**Density, band gap and volume per atom of crystals of space group I4_1/amd**

We calculated the density, band gap and volume per atom of 10 crystals of space group I4_1/amd with r2SCAN, using VASP, and the results are collected in the table.

```json
[
  {"crystal": "BaWO4", "density (g/cm³)": 5.51, "band gap (eV)": 4.9, "volume per atom (Å³)": 19.333},
  {"crystal": "LuNbO4", "density (g/cm³)": 6.52, "band gap (eV)": 4.5, "volume per atom (Å³)": 14.085},
  {"crystal": "HfTiO4", "density (g/cm³)": 6.66, "band gap (eV)": 4.0, "volume per atom (Å³)": 12.058},
  {"crystal": "BaLi2O2", "density (g/cm³)": 3.84, "band gap (eV)": 3.4, "volume per atom (Å³)": 15.838},
  {"crystal": "HfSnO4", "density (g/cm³)": 7.75, "band gap (eV)": 3.1, "volume per atom (Å³)": 12.906},
  {"crystal": "YGaN2", "density (g/cm³)": 6.23, "band gap (eV)": 2.1, "volume per atom (Å³)": 12.442},
  {"crystal": "HfZnN2", "density (g/cm³)": 10.00, "band gap (eV)": 1.5, "volume per atom (Å³)": 11.281},
  {"crystal": "ZrSiSe4", "density (g/cm³)": 4.82, "band gap (eV)": 1.1, "volume per atom (Å³)": 24.992},
  {"crystal": "V2H", "density (g/cm³)": 5.98, "band gap (eV)": 0.0, "volume per atom (Å³)": 9.518},
  {"crystal": "Al2Cu", "density (g/cm³)": 4.40, "band gap (eV)": 0.0, "volume per atom (Å³)": 14.779}
]
```

No crystal in the table exceeds ZrSiSe4 in volume per atom, which reaches 24.992 Å³ there, and none falls below V2H, at 9.518 Å³. On the whole, crystals with a higher density have a smaller volume per atom, though there are exceptions. HfSnO4 does not fit this tendency: its density is higher than that of V2H (7.75 g/cm³ against 5.98 g/cm³), yet its volume per atom is larger (12.906 Å³ against 9.518 Å³). Density is the mean atomic mass over the volume per atom. For HfSnO4 the volume per atom is larger than for V2H, but the mean atomic mass is larger still, 60.2 u against 34.3 u, and so HfSnO4 ends up denser.